On the gap between filled and empty levels, defect formation energy and maximum shift of a host atom of point defects in crystals that contain selenium

Calculated values of the gap between filled and empty levels, defect formation energy and maximum shift of a host atom are given below for 12 point defects in crystals that contain selenium. They were obtained with PBE+D3(BJ), using GPAW.

```json
[
  {"crystal": "WMo3Se3S5", "crystal structure": "P3m1", "defect": "W-on-Mo antisite (site 3 of 3), cell of 36 atoms", "gap between filled and empty levels (eV)": 0.59, "defect formation energy (eV)": 0.251, "max. shift of a host atom (Å)": 0.01},
  {"crystal": "ZrHfSe4", "crystal structure": "P-3m1", "defect": "Hf-on-Zr antisite, cell of 24 atoms", "gap between filled and empty levels (eV)": 0.12, "defect formation energy (eV)": 0.054, "max. shift of a host atom (Å)": 0.01},
  {"crystal": "GeSeS", "crystal structure": "P3m1", "defect": "Se-on-S antisite (site 1 of 2), cell of 24 atoms", "gap between filled and empty levels (eV)": 0.00, "defect formation energy (eV)": 0.261, "max. shift of a host atom (Å)": 0.03},
  {"crystal": "MoSeS", "crystal structure": "P-6m2", "defect": "Mo vacancy (next to 6 Se), cell of 23 atoms", "gap between filled and empty levels (eV)": 0.00, "defect formation energy (eV)": 5.107, "max. shift of a host atom (Å)": 0.09},
  {"crystal": "Ga4TeSe2S", "crystal structure": "P3m1", "defect": "Ga-on-Se antisite (site 2 of 2), cell of 32 atoms", "gap between filled and empty levels (eV)": 0.00, "defect formation energy (eV)": 2.834, "max. shift of a host atom (Å)": 0.14},
  {"crystal": "TiSnSeS3", "crystal structure": "P3m1", "defect": "Sn-on-Se antisite, cell of 24 atoms", "gap between filled and empty levels (eV)": 0.00, "defect formation energy (eV)": 1.604, "max. shift of a host atom (Å)": 0.16},
  {"crystal": "GaInSeS", "crystal structure": "R3m", "defect": "S vacancy, cell of 27 atoms", "gap between filled and empty levels (eV)": 0.50, "defect formation energy (eV)": 3.366, "max. shift of a host atom (Å)": 0.22},
  {"crystal": "GeSnSe3S", "crystal structure": "P3m1", "defect": "Ge interstitial, cell of 25 atoms", "gap between filled and empty levels (eV)": 0.00, "defect formation energy (eV)": -0.258, "max. shift of a host atom (Å)": 0.30},
  {"crystal": "Ga8Se7S", "crystal structure": "P3m1", "defect": "Se vacancy (site 2 of 7), cell of 47 atoms", "gap between filled and empty levels (eV)": 0.45, "defect formation energy (eV)": 2.765, "max. shift of a host atom (Å)": 0.38},
  {"crystal": "Ga2SeS", "crystal structure": "P-3m1", "defect": "S interstitial, cell of 33 atoms", "gap between filled and empty levels (eV)": 1.03, "defect formation energy (eV)": 0.232, "max. shift of a host atom (Å)": 0.86},
  {"crystal": "GaIn3Se4", "crystal structure": "P3m1", "defect": "Ga vacancy, cell of 31 atoms", "gap between filled and empty levels (eV)": 0.00, "defect formation energy (eV)": 2.271, "max. shift of a host atom (Å)": 1.18},
  {"crystal": "Ga2TeSe", "crystal structure": "P-6m2", "defect": "Ga vacancy (next to 1 Ga and 3 Se), cell of 31 atoms", "gap between filled and empty levels (eV)": 0.00, "defect formation energy (eV)": 2.640, "max. shift of a host atom (Å)": 1.20}
]
```

Averaged over the 6 crystals that contain gallium, the maximum shift of a host atom amounts to 0.66 Å. For the rest of the table the corresponding mean is 0.10 Å. The defect formation energy and the maximum shift of a host atom do not appear to be related in any clear way for the crystals listed here. In each case the defect is neutral, and the energy is calculated for atoms exchanged with the pure elements.